**Computed mean nearest-neighbour distance, minimum direct gap and formation energy for a set of crystals that contain thallium**

For 11 crystals that contain thallium we collect here the mean nearest-neighbour distance, minimum direct gap and formation energy, obtained from calculations with r2SCAN+rVV10 in VASP 6.6.1. The mean atomic mass column needs no calculation, since it is fixed by the formula of each crystal.

```
crystal,mean nearest-neighbour distance (Å),minimum direct gap (eV),formation energy (eV/atom),mean atomic mass (u)
NaTlSe2 (R-3m),2.8871,0.6,-0.66,96
TlCu7O4 (P2/m),1.9002,0.7,-0.51,59
NaTlO2 (R-3m),2.3346,1.2,-1.31,65
NaTlS2 (R-3m),2.7589,1.2,-0.75,73
NbTl3P2Cl2 (Fmm2),2.5924,1.3,-0.52,105
TlI (rock salt),3.4840,2.3,-0.91,166
TlI (CsCl type),3.6336,2.4,-0.91,166
TlI (Cmcm),3.3256,2.4,-0.92,166
TlCl (Cmcm),2.9731,2.7,-1.19,120
TlI (zinc blende),3.3797,3.0,-0.70,166
TlI (P6_3/mmc),3.4216,3.1,-0.80,166
```

- There is a general tendency for the mean nearest-neighbour distance to be larger where the mean atomic mass is higher.
- One exception is NbTl3P2Cl2: its mean atomic mass of 105 u is higher than that of NaTlSe2 (96 u), but its mean nearest-neighbour distance, 2.5924 Å, is smaller than the 2.8871 Å of NaTlSe2.
- Along NaTlO2 2.3346 Å, NaTlS2 2.7589 Å, NaTlSe2 2.8871 Å, in which one element descends its group of the periodic table, the mean nearest-neighbour distance goes up with every step.
- Of the crystals in the table, TlI (CsCl type) has the largest mean nearest-neighbour distance, at 3.6336 Å, and TlCu7O4 the smallest, at 1.9002 Å.